Density, band gap and lattice parameter c for a set of crystals of space group I-42d

For 7 crystals of space group I-42d, the density, band gap and lattice parameter c were calculated in VASP 6.6.1 at the SOGGA level and are listed below.

| crystal | density (g/cm³) | band gap (eV) | c (Å) |
|---|---|---|---|
| GaAgTe2 | 6.108 | 0.3 | 12.0786 |
| InAgSe2 | 5.857 | 0.0 | 11.8372 |
| InCuSe2 | 5.859 | 0.0 | 11.5629 |
| CdGeAs2 | 5.617 | 0.0 | 11.2611 |
| GaAgSe2 | 5.807 | 0.3 | 11.0469 |
| CdGeP2 | 4.685 | 0.9 | 10.7880 |
| NaGaSe2 | 4.068 | 1.7 | 9.1608 |

Density and lattice parameter c tend to rise together here, with some exceptions. One exception: InCuSe2 has the higher density (5.859 g/cm³ against 5.857 g/cm³ for InAgSe2), yet its lattice parameter c (11.5629 Å) is smaller than that of InAgSe2 (11.8372 Å). Lattice parameter c ranges from 9.1608 Å for NaGaSe2 up to 12.0786 Å for GaAgTe2.